So what's in the table: 9 crystals that contain titanium, with formation energy and elastic constant C12 for each, worked out using SevenNet-0 in SevenNet.

| crystal | structure | formation energy (eV/atom) | C12 (GPa) |
|---|---|---|---|
| Ti3Co3Si2Ge | P-6 | -0.78 | 128 |
| TiSnF6 | Fm-3m | -2.95 | 16 |
| Ti6C5N | P-3m1 | -1.08 | 170 |
| TiZnCu2Se4 | I-42m | -0.59 | 52 |
| Zr2TiSiO8 | I-4 | -3.14 | 185 |
| Ti2SiGeO8 | I-4m2 | -2.50 | 163 |
| TiMoSi | P-62m | -0.75 | 170 |
| BaTiO3 | cubic perovskite | -3.13 | 103 |
| HfTi2C3 | P-3m1 | -0.91 | 147 |

Sorting by formation energy doesn't put elastic constant C12 in any recognisable order here. Zr2TiSiO8 and BaTiO3 have nearly the same formation energy, -3.14 eV/atom and -3.13 eV/atom, but their elastic constant C12 differs clearly: 185 GPa against 103 GPa.